For 14 crystals of space group P-6m2 we calculated the density, mean nearest-neighbour distance and formation energy with PBE in VASP 6.6.1, and the results are gathered in the table below. The mean atomic mass is not a result of the calculations but follows directly from the chemical formula.

| crystal | mean atomic mass (u) | density (g/cm³) | mean nearest-neighbour distance (Å) | formation energy (eV/atom) |
|---|---|---|---|---|
| Ni4WMo3 | 88.31 | 10.8 | 2.6528 | 0.147 |
| Ni3CuBi2 | 109.60 | 11.0 | 2.6680 | 0.274 |
| ZrGeN2 | 47.97 | 6.2 | 2.3059 | -0.339 |
| Ni2CuMo | 69.22 | 9.1 | 2.5571 | 0.087 |
| SrSnP | 79.10 | 4.6 | 3.0008 | -0.500 |
| VWSb2 | 119.58 | 10.2 | 2.7169 | 0.358 |
| AlAu2PbO4 | 86.51 | 10.1 | 2.0781 | -1.057 |
| BaSr3Mn4O12 | 40.60 | 5.5 | 2.0860 | -2.279 |
| InAgAu2 | 154.16 | 13.2 | 2.9198 | -0.015 |
| Na2LiBiO4 | 40.74 | 4.7 | 2.1748 | -1.115 |
| Ge2Sn | 87.99 | 5.2 | 2.5666 | 0.062 |
| Al2Ga2Cu7 | 58.02 | 7.1 | 2.4407 | -0.121 |
| Sr2Cd5Pd5 | 105.78 | 8.0 | 2.8840 | -0.417 |
| NbCo6Mo | 67.81 | 9.6 | 2.4897 | -0.129 |

The mean atomic mass and the mean nearest-neighbour distance broadly move together here, with a higher mean atomic mass typically paired with a larger mean nearest-neighbour distance. Ni3CuBi2 and SrSnP break the pattern: Ni3CuBi2 has the higher mean atomic mass of the two (109.60 u versus 79.10 u), and still its mean nearest-neighbour distance (2.6680 Å) is smaller than that of SrSnP (3.0008 Å).

Measured volumes are usually slightly smaller than those from PBE, so the calculated densities tend to be slightly too low.